Minimum direct gaps of crystals that contain zirconium

We calculated minimum direct gaps for 13 crystals that contain zirconium. The method was G0W0@PBE, and the program was VASP. These calculations start from structures already relaxed with r2SCAN+D3(BJ). The mean atomic mass comes directly from the formula, not from the calculations.

```
crystal	minimum direct gap (eV)	mean atomic mass (u)
ZrHf2S6 (P-3m1)	2.563	71.2
ZrPbBr6 (P312)	4.514	97.2
ZrPtS4 (P2/m)	1.654	69.1
ZrSn2S6 (C2/m)	1.870	57.9
ZrTiS4 (P-3m1)	1.488	44.6
ZrSnS4 (P-3m1)	2.364	56.4
ZrTiCl8 (P2)	5.064	42.3
ZrSnSe3S (P3m1)	1.654	79.8
Zr3Se2S4 (P-1)	1.931	62.2
ZrSn2S6 (P-3m1)	2.428	57.9
ZrSnS4 (P3m1)	2.541	56.4
ZrHfSe2S2 (P3m1)	2.135	82.0
ZrSe2 (P2_1/c)	1.335	83.1
```

The minimum direct gap and the mean atomic mass show no clear relation in this table.